The table lists the formation energy, elastic constant C33 and lattice parameter a of 6 crystals of space group I-42d, calculated with MACE-MPA-0+D3(BJ) in MACE 0.3.16.

```
crystal     formation energy (eV/atom)  C33 (GPa)  a (Å)
Hf2AlPt2Sb                       -0.94        230  6.254
LiGaSe2                          -0.94         58  5.772
NaAlSe2                          -1.05         27  6.689
Mg2GeO4                          -2.51        122  7.139
AlAgSe2                          -0.59         60  6.045
Ga2GeS                           -0.31         74  5.652
```

The elastic constant C33 is highest for Hf2AlPt2Sb (230 GPa) and lowest for NaAlSe2 (27 GPa). No systematic trend connects the elastic constant C33 with the lattice parameter a in the table. The 3 crystals that contain selenium have a mean elastic constant C33 of 48 GPa, compared with 142 GPa for the others.